Elastic constant C11, elastic constant C12 and density of crystals of space group P3m1 that contain phosphorus

Here are calculated values for 7 crystals of space group P3m1 that contain phosphorus, covering elastic constant C11, elastic constant C12 and density, obtained with r2SCAN+rVV10 using the unnamed plane-wave code.

| crystal | C11 (GPa) | C12 (GPa) | density (g/cm³) |
|---|---|---|---|
| In2SbP | 89 | 41 | 5.310 |
| In3As2P | 111 | 44 | 5.343 |
| In2AsP | 109 | 48 | 5.204 |
| Al3As2P | 153 | 51 | 3.302 |
| GaInP2 | 135 | 51 | 4.500 |
| GaAlP2 | 168 | 60 | 3.247 |
| AlGaPN | 180 | 85 | 3.821 |

The elastic constant C11 is highest for AlGaPN, at 180 GPa, and lowest for In2SbP, at 89 GPa. As a rough rule in this table, the elastic constant C12 is higher for crystals whose elastic constant C11 is higher, although not every pair follows it. The trend breaks for In3As2P relative to In2AsP, where a higher elastic constant C11 (111 GPa rather than 109 GPa) comes with an elastic constant C12 that is lower, namely 44 GPa rather than 48 GPa.